Calculated densities of states near the Fermi level for 14 crystals that contain nickel (PBE, GPAW). Before these runs the structures were relaxed with a different method, LDA. The mean atomic mass needs no calculation beyond the formula.

| crystal | structure | DOS within 0.2 eV of the Fermi level (states/eV per atom) | mean atomic mass (u) |
|---|---|---|---|
| MnNi3B2C2 | P-6m2 | 0.562 | 34.6 |
| Co2NiSi6 | Immm | 0.208 | 38.3 |
| Co3NiSi4 | R3 | 0.384 | 43.5 |
| Fe5Co3Ni2 | P4/mmm | 1.043 | 57.3 |
| Ti2NiPtSi4 | Pm | 0.313 | 57.7 |
| Ni4SiGe3 | Pm | 0.282 | 60.1 |
| NiGe | Pnma | 0.287 | 65.7 |
| Ni3PtSi3Ge | Pm | 0.294 | 66.0 |
| Zr2NiPtSi4 | Pm | 0.346 | 68.6 |
| NiMo2 | fluorite | 1.245 | 83.5 |
| NiPtSiGe | Pm | 0.250 | 88.6 |
| Hf2NiPtSi4 | Pm | 0.330 | 90.4 |
| Fe5Ni2Pt3 | P2/m | 0.597 | 98.2 |
| Cs2NiAsI | Ima2 | 0.602 | 105.3 |

Plotted against the mean atomic mass, the density of states near the Fermi level would show no clear pattern for these entries.

Bear in mind that some of these crystals exist only on paper. Calculations like these do not show whether they can be made.